### Crystals that contain gold and their shear modulus and volume per atom

MACE-MPA-0 calculations performed in MACE provide the shear modulus and volume per atom of the 8 crystals that contain gold collected here. Unlike the other columns, the mean atomic mass is determined by the formula alone and was not calculated.

| crystal | shear modulus (GPa) | mean atomic mass (u) | volume per atom (Å³) |
|---|---|---|---|
| Au10SnBi (C2) | 10 | 191.4 | 19.5 |
| La2AgAu4Pb (R-3m) | 12 | 172.6 | 24.1 |
| FeAu3 (C2/m) | 30 | 161.7 | 16.8 |
| Cu3AuSn4 (C2/m) | 22 | 107.8 | 20.5 |
| AlAuTeSe (P4/nmm) | 14 | 107.6 | 23.7 |
| AgAu3Bi4O8 (Imm2) | 16 | 103.9 | 18.6 |
| Fe9AuSn2 (Cmmm) | 60 | 78.1 | 13.8 |
| LiAuIr2O6 (R3) | 45 | 68.4 | 11.0 |

Volume per atom and shear modulus are negatively correlated in this set: crystals whose volume per atom is larger mostly have a lower shear modulus. Compared with Au10SnBi, AlAuTeSe combines a larger volume per atom (23.7 Å³ versus 19.5 Å³) with a higher shear modulus (14 GPa versus 10 GPa), contrary to the tendency stated above.